**Volume per atom and density for a set of crystals of four elements**

Here we look at 19 crystals of four elements. Their volume per atom and density were calculated in VASP with rVV10, and the table below shows the results. The column with the mean atomic mass is derived from the formula and does not come from the calculations.

\begin{tabular}{lrrrr}
\hline
crystal & structure & mean atomic mass (u) & volume per atom (Å³) & density (g/cm³) \\
\hline
Pt2TeSeS2 & P3m1 & 110.14 & 21.91 & 8.35 \\
AlGaIn2Te4 & I-42m & 104.59 & 31.83 & 5.46 \\
Pt2SeSO2 & Pm & 88.86 & 15.38 & 9.60 \\
SiGe4SnN8 & R3m & 39.24 & 10.87 & 5.99 \\
GaNiS2Br2 & Pmm2 & 58.72 & 22.10 & 4.41 \\
AlIn6As2P5 & R3m & 72.90 & 26.79 & 4.52 \\
GeBiSbTe4 & R3m & 130.54 & 33.60 & 6.45 \\
K2ZnCdAs2 & P-6m2 & 67.64 & 29.17 & 3.85 \\
PbBiAsI2 & P-6m2 & 148.98 & 45.49 & 5.44 \\
MoGePbO6 & P312 & 52.42 & 13.86 & 6.28 \\
H4SeCN2 & P2\_12\_12 & 15.38 & 11.61 & 2.20 \\
GeBi3SbS7 & P3m1 & 87.15 & 25.51 & 5.67 \\
GaInSeS & P-6m2 & 73.89 & 26.52 & 4.63 \\
YPbI2N & P-6m2 & 112.78 & 30.15 & 6.21 \\
K2ZnCdSb2 & P-6m2 & 83.25 & 33.77 & 4.09 \\
H5C5SN3 & P-1 & 9.94 & 10.33 & 1.60 \\
AlGaS2Br2 & Pmm2 & 53.44 & 23.21 & 3.82 \\
WMoTe2Se2 & P3m1 & 115.49 & 24.04 & 7.98 \\
Mg3Sb2As2P2 & P-42m & 58.69 & 27.83 & 3.50 \\
\hline
\end{tabular}

There is a general tendency in the table for the mean atomic mass to increase as the volume per atom increases. Not every pair follows the trend. Compare K2ZnCdAs2 and Pt2TeSeS2: the volume per atom is 29.17 Å³ for K2ZnCdAs2 and 21.91 Å³ for Pt2TeSeS2, while the mean atomic mass is 67.64 u and 110.14 u, so here the mean atomic mass is lower for the crystal whose volume per atom is larger. The volume per atom is largest for PbBiAsI2, at 45.49 Å³, and smallest for H5C5SN3, at 10.33 Å³.